**Table of band gap, ionisation energy and electron affinity for films that contain cadmium**

Below are 14 films that contain cadmium with their band gap, ionisation energy and electron affinity, each calculated with r2SCAN using VASP 6.6.1. A separate method, PBEsol, supplies the relaxed crystal structures used here.

```json
[
  {"crystal": "CdS(110)", "crystal structure": "rock salt", "film": "17.2 Å", "band gap (eV)": 0.33, "ionisation energy (eV)": 5.14, "electron affinity (eV)": 4.813},
  {"crystal": "MgCd3S4(010)", "crystal structure": "P2_1/m", "film": "9.5 Å", "band gap (eV)": 0.35, "ionisation energy (eV)": 5.04, "electron affinity (eV)": 4.689},
  {"crystal": "CdO(110)", "crystal structure": "zinc blende", "film": "3.6 Å", "band gap (eV)": 1.27, "ionisation energy (eV)": 5.86, "electron affinity (eV)": 4.595},
  {"crystal": "Cd3Se2S(010)", "crystal structure": "Imm2", "film": "19.1 Å", "band gap (eV)": 1.53, "ionisation energy (eV)": 6.06, "electron affinity (eV)": 4.536},
  {"crystal": "CdPbSe2(100)", "crystal structure": "Pmn2_1", "film": "4.0 Å", "band gap (eV)": 1.35, "ionisation energy (eV)": 5.33, "electron affinity (eV)": 3.983},
  {"crystal": "MgCd3Te2S2(11-20)", "crystal structure": "R3m", "film": "10.8 Å", "band gap (eV)": 1.75, "ionisation energy (eV)": 5.67, "electron affinity (eV)": 3.924},
  {"crystal": "CdAs(010)", "crystal structure": "Pbca", "film": "7.8 Å", "band gap (eV)": 0.91, "ionisation energy (eV)": 4.71, "electron affinity (eV)": 3.804},
  {"crystal": "Cd5Te4Se(010)", "crystal structure": "R3m", "film": "9.1 Å", "band gap (eV)": 1.84, "ionisation energy (eV)": 5.59, "electron affinity (eV)": 3.749},
  {"crystal": "CdTe(110)", "crystal structure": "zinc blende", "film": "11.4 Å", "band gap (eV)": 1.80, "ionisation energy (eV)": 5.47, "electron affinity (eV)": 3.666},
  {"crystal": "ZnCd4Se2S3(100)", "crystal structure": "Imm2", "film": "4.1 Å", "band gap (eV)": 2.56, "ionisation energy (eV)": 6.15, "electron affinity (eV)": 3.591},
  {"crystal": "Cd2HgTe2Se(11-20)", "crystal structure": "P3m1", "film": "4.5 Å", "band gap (eV)": 2.05, "ionisation energy (eV)": 5.54, "electron affinity (eV)": 3.487},
  {"crystal": "MgCdTe2(110)", "crystal structure": "I-42d", "film": "11.4 Å", "band gap (eV)": 2.43, "ionisation energy (eV)": 5.83, "electron affinity (eV)": 3.392},
  {"crystal": "Cd2PI(11-20)", "crystal structure": "R3m", "film": "4.3 Å", "band gap (eV)": 2.60, "ionisation energy (eV)": 5.84, "electron affinity (eV)": 3.235},
  {"crystal": "Rb2CdCl4(100)", "crystal structure": "I4/mmm", "film": "13.0 Å", "band gap (eV)": 3.82, "ionisation energy (eV)": 6.49, "electron affinity (eV)": 2.666}
]
```

- The band gap ranges from 0.33 eV for CdS(110) to 3.82 eV for Rb2CdCl4(100).
- Crystals with a larger electron affinity tend to have a smaller band gap, though not in every case.
- Cd3Se2S(010) runs against this trend. Its electron affinity is larger than that of CdAs(010) (4.536 eV against 3.804 eV), yet its band gap is larger (1.53 eV against 0.91 eV).